**Table: minimum direct gaps for crystals of three elements**

Below are 6 crystals of three elements with their minimum direct gaps, as calculated in VASP 6.6.1 with rSCAN. The structures used here come from an earlier relaxation with HSE06. Unlike the other columns, the mean atomic mass needs no calculation beyond the formula.

```
crystal   structure  minimum direct gap (eV)  mean atomic mass (u)
InSbF6          R-3                     3.94                 43.82
VTlF8          Amm2                     2.73                 40.73
SrMg2As2      P-3m1                     2.14                 57.21
CdSnO3          R-3                     1.89                 55.82
Ag2GeS3      Cmc2_1                     1.16                 64.09
Ge4Te3Se         Cm                     0.49                 94.04
```

In terms of minimum direct gap, Ge4Te3Se sits at the low end with 0.49 eV and InSbF6 at the high end with 3.94 eV. There is a rough trend that the mean atomic mass is lower where the minimum direct gap is larger. The trend breaks for InSbF6 and VTlF8. InSbF6 has a minimum direct gap of 3.94 eV and VTlF8 one of 2.73 eV, yet the mean atomic mass is 43.82 u for InSbF6 and 40.73 u for VTlF8, so higher for InSbF6.